Listed below are 6 crystals of space group Fm-3m that contain niobium together with their electron mean free path at 300 K, phonon-limited resistivity at 300 K and lattice parameter a. These values were obtained from calculations with PBEsol performed in the unnamed plane-wave code.

| crystal | electron mean free path at 300 K (nm) | resistivity from phonons at 300 K (μΩ cm) | a (Å) |
|---|---|---|---|
| NbMo3 | 14 | 5.70 | 6.322 |
| Nb3Ru | 12 | 8.76 | 6.383 |
| K2NbRuO6 | 11 | 14.90 | 7.831 |
| Nb3W | 6 | 9.38 | 6.471 |
| Nb3Mo | 6 | 9.44 | 6.458 |
| TaNb3 | 3 | 15.45 | 6.549 |

Among these crystals, NbMo3 had the smallest lattice parameter a (6.322 Å) and K2NbRuO6 the largest (7.831 Å). The lattice parameter a and the phonon-limited resistivity at 300 K tended to rise together: where the lattice parameter a was larger, the phonon-limited resistivity at 300 K was usually higher as well. This did not hold for K2NbRuO6 and TaNb3. The lattice parameter a of K2NbRuO6, 7.831 Å, exceeded that of TaNb3, 6.549 Å, but the phonon-limited resistivity at 300 K of K2NbRuO6 was lower, at 14.90 μΩ cm against 15.45 μΩ cm.